A table of surface energy and density of states near the Fermi level for films that contain tungsten

The table below lists the surface energy and density of states near the Fermi level of 11 films that contain tungsten, calculated with PBE in SIESTA 5.4.2.

```
crystal       crystal structure    film  surface energy (J/m²)  DOS within 0.2 eV of the Fermi level (states/eV per atom)
WMoN(110)                I4_1md   6.0 Å                   2.82                                                       0.82
WSiGe(010)                 Cmmm  16.2 Å                   1.74                                                       0.38
CoWP(001)                  Pnma  13.5 Å                   2.60                                                       0.69
WMoSi4(010)                Pmmn   3.9 Å                   2.46                                                       1.12
TaWO4(100)              P-42_1m   7.5 Å                   1.29                                                       0.16
HfWN2(11-20)              P-6m2   5.9 Å                   2.53                                                       0.67
Ta2WCN2(010)               Amm2   4.6 Å                   3.36                                                       0.97
ReWB(110)                  Fmmm   6.1 Å                   3.40                                                       0.83
W3Mo(010)                  Cmmm   4.5 Å                   3.17                                                       0.88
TaW(010)                   Cmmm  11.5 Å                   2.90                                                       0.82
Ta3WO8(010)                Cmmm  10.6 Å                   1.35                                                       0.54
```

Start with the extremes: the density of states near the Fermi level is highest for WMoSi4(010), at 1.12 states/eV per atom, and lowest for TaWO4(100), at 0.16 states/eV per atom. As a rule, the higher the surface energy, the higher the density of states near the Fermi level, though not without exceptions.

Not every pair follows this. For TaW(010) and WMoSi4(010) the surface energy is 2.90 J/m² and 2.46 J/m², and the density of states near the Fermi level is 0.82 states/eV per atom and 1.12 states/eV per atom, so TaW(010) has the higher surface energy but the lower density of states near the Fermi level. Mean density of states near the Fermi level: 0.94 states/eV per atom for the 3 crystals that contain molybdenum, 0.63 states/eV per atom for all others.